Computed mean nearest-neighbour distance and static permittivity for a set of crystals that contain copper

Calculations with LDA in VASP gave the mean nearest-neighbour distance and static permittivity of 6 crystals that contain copper, which the table reports. The calculations do not determine the mean atomic mass, which the formula gives.

```
crystal    structure  mean nearest-neighbour distance (Å)  mean atomic mass (u)  static relative permittivity
AlCuO2          R-3m                               1.8492                  30.6                           9.3
GaCuO2      P6_3/mmc                               1.8617                  41.3                          10.1
CuPN2          I-42d                               1.7449                  30.6                          10.7
ScAlCu2O4      P-3m1                               1.8580                  32.9                          11.2
ScGaCu2O4      P-3m1                               1.8634                  38.2                          11.5
BaCuSF        P4/nmm                               2.4621                  63.0                          12.7
```

Across the table, the mean nearest-neighbour distance mostly increases with the static permittivity. The tendency does not hold for CuPN2 compared with AlCuO2. Although the static permittivity of CuPN2 is higher, at 10.7 against 9.3, its mean nearest-neighbour distance of 1.7449 Å is smaller than the 1.8492 Å of AlCuO2. Of all entries, BaCuSF has the highest static permittivity (12.7) and AlCuO2 the lowest static permittivity (9.3).